### Table of mean nearest-neighbour distance, formation energy and density for crystals that contain potassium

The mean nearest-neighbour distance, formation energy and density reported here for 14 crystals that contain potassium are calculated values. I obtained them with PET-OMat-S, as implemented in UPET, and list them in the table. I obtained the mean atomic mass from the chemical formula alone, not from the calculations.

| crystal | structure | mean nearest-neighbour distance (Å) | formation energy (eV/atom) | mean atomic mass (u) | density (g/cm³) |
|---|---|---|---|---|---|
| KEuAu2As2 | P-3m1 | 2.8500 | -0.69 | 122.47 | 7.757 |
| K2SnI6 | Fm-3m | 3.1805 | -0.96 | 106.48 | 3.890 |
| K3ZnHg2Sb3 | R32 | 3.0688 | -0.35 | 105.46 | 4.944 |
| KMgBi | P4/nmm | 3.2577 | -0.46 | 90.79 | 4.336 |
| KGe2Br5 | I4/mcm | 2.7114 | -1.00 | 72.98 | 3.721 |
| KDyS2 | R-3m | 2.8803 | -1.90 | 66.43 | 4.213 |
| K4NiPdAs4 | C2/m | 2.7875 | -0.44 | 62.12 | 3.645 |
| KZnAs | P6_3mc | 2.7609 | -0.40 | 59.80 | 3.310 |
| KLiTe | P4/nmm | 3.0999 | -1.09 | 57.88 | 3.158 |
| Cs2KScCl6 | Fm-3m | 2.8409 | -2.27 | 56.26 | 2.753 |
| KNa2Sb | Heusler | 3.3819 | -0.43 | 51.71 | 2.884 |
| KLiHfN2 | P-4m2 | 2.2462 | -0.96 | 50.51 | 4.785 |
| KNa2As | Heusler | 3.2248 | -0.36 | 40.00 | 2.573 |
| KSrH3 | cubic perovskite | 2.5023 | 0.05 | 25.95 | 2.182 |

On the whole, the density rises with the mean atomic mass: where the mean atomic mass is higher, the density is mostly higher too. The trend breaks down for K4NiPdAs4 relative to KLiHfN2. Its mean atomic mass is higher, at 62.12 u against 50.51 u, but its density is lower, at 3.645 g/cm³ against 4.785 g/cm³.

Despite its heavier atoms, K4NiPdAs4 has the lower density, because its atoms take up more room than those of KLiHfN2 (28.299 Å³ against 17.528 Å³ per atom). I find the highest density for KEuAu2As2 (7.757 g/cm³) and the lowest density for KSrH3 (2.182 g/cm³).